### Lattice parameter c, volume per atom, density and band gap, crystals of space group Pmc2_1 that contain nitrogen

For 7 crystals of space group Pmc2_1 that contain nitrogen, lattice parameter c, volume per atom, density and band gap as calculated with PBEsol using the unnamed code.

```json
[
  {"crystal": "AlBN2", "c (Å)": 4.5546, "volume per atom (Å³)": 8.04, "density (g/cm³)": 3.398, "band gap (eV)": 3.9},
  {"crystal": "CaAlNO", "c (Å)": 5.1210, "volume per atom (Å³)": 13.23, "density (g/cm³)": 3.045, "band gap (eV)": 1.8},
  {"crystal": "ScBN2", "c (Å)": 4.5108, "volume per atom (Å³)": 9.49, "density (g/cm³)": 3.666, "band gap (eV)": 1.2},
  {"crystal": "GaInN2", "c (Å)": 5.4501, "volume per atom (Å³)": 13.29, "density (g/cm³)": 6.638, "band gap (eV)": 0.5},
  {"crystal": "GaInSbN", "c (Å)": 6.1638, "volume per atom (Å³)": 20.99, "density (g/cm³)": 6.334, "band gap (eV)": 0.0},
  {"crystal": "In2PN", "c (Å)": 6.2652, "volume per atom (Å³)": 19.93, "density (g/cm³)": 5.719, "band gap (eV)": 0.0},
  {"crystal": "WMoN2", "c (Å)": 5.6657, "volume per atom (Å³)": 9.90, "density (g/cm³)": 12.913, "band gap (eV)": 0.0}
]
```

Crystals with a larger band gap mostly have a lower density. GaInN2 and In2PN go against this. GaInN2 has the larger band gap (0.5 eV against 0.0 eV) but a higher density (6.638 g/cm³ against 5.719 g/cm³). WMoN2 tops the table in density with 12.913 g/cm³, and CaAlNO comes last with 3.045 g/cm³.